**Table of density of states near the Fermi level, defect formation energy and maximum shift of a host atom: point defects in crystals that contain niobium**

This table holds density of states near the Fermi level, defect formation energy and maximum shift of a host atom of 9 point defects in crystals that contain niobium. Each value is a PBE result from VASP.

| crystal | crystal structure | defect | DOS within 0.4 eV of the Fermi level (states/eV per atom) | defect formation energy (eV) | max. shift of a host atom (Å) |
|---|---|---|---|---|---|
| TaNbN | Cm | Ta interstitial, cell of 28 atoms | 0.5 | 9.012 | 0.6 |
| TaNb2Ru9 | P4/mmm | Nb vacancy, cell of 23 atoms | 1.2 | 4.181 | 0.2 |
| TaNb2AlW4 | P4/mmm | Ta-on-W antisite, cell of 32 atoms | 0.9 | -0.183 | 0.0 |
| HfNbCN | P4/mmm | Nb-on-Hf antisite, cell of 32 atoms | 0.4 | 1.216 | 0.0 |
| Nb3Ga | Pm-3n | Ga-on-Nb antisite, cell of 32 atoms | 1.1 | 0.425 | 0.1 |
| ZrNbN2 | P-6m2 | B interstitial, cell of 37 atoms | 0.3 | 3.515 | 1.5 |
| Nb3Pb | Pm-3n | Pb-on-Nb antisite, cell of 32 atoms | 0.8 | 1.290 | 0.1 |
| ZrNb3B8 | P6/mmm | B vacancy (site 1 of 2), cell of 23 atoms | 0.2 | 0.946 | 0.0 |
| Nb2AsP | Cm | As vacancy (site 2 of 3), cell of 35 atoms | 0.4 | 3.664 | 0.1 |

9.012 eV for the Ta interstitial in TaNbN is the highest defect formation energy listed. The lowest is -0.183 eV, for the Ta-on-W antisite in TaNb2AlW4. Maximum shift of a host atom and defect formation energy tend to rise together. A larger maximum shift of a host atom usually comes with a higher defect formation energy. Against the trend, the Ga-on-Nb antisite in Nb3Ga has a larger maximum shift of a host atom than the Nb-on-Hf antisite in HfNbCN, 0.1 Å against 0.0 Å, and a defect formation energy that is lower, 0.425 eV against 1.216 eV. Of the crystals listed, 3 contain nitrogen. For them the defect formation energy averages 4.581 eV. The remaining crystals average 1.720 eV.

Energies are for neutral defects, with atoms taken from or given to the pure elements.